Here we have calculated the minimum direct gaps for 11 crystals that contain cadmium, using RS-DDH as the method and VASP 6.6.1 as the program, and collected the results in a table. For these calculations we started from crystal structures that had been relaxed with r2SCAN. The mean atomic mass is listed only for comparison, since it can be found from the formula without any calculation.

| crystal | structure | minimum direct gap (eV) | mean atomic mass (u) |
|---|---|---|---|
| Mg3Cd2O5 | Immm | 3.92 | 38 |
| MgCdSeS | Pmm2 | 2.87 | 62 |
| BeCdSeS | Pmm2 | 2.61 | 58 |
| ZnCdSeS | Pmm2 | 1.97 | 72 |
| Cd3HgS4 | P3m1 | 1.67 | 83 |
| Cd3TeS2 | I-4m2 | 1.32 | 88 |
| CdTe | zinc blende | 1.30 | 120 |
| ZnCdHgSe3 | Imm2 | 0.96 | 103 |
| ZnCdHgTe3 | Imm2 | 0.92 | 127 |
| Cd3HgSe4 | P3m1 | 0.91 | 107 |
| Cd3HgTe4 | P3m1 | 0.87 | 131 |

As a rule of thumb for this table, a larger minimum direct gap mostly comes with a lower mean atomic mass, even if not every pair of crystals follows it. The comparison of MgCdSeS with BeCdSeS goes against the trend. Although MgCdSeS has the larger minimum direct gap of the two, 2.87 eV rather than 2.61 eV, its mean atomic mass is higher: 62 u against 58 u.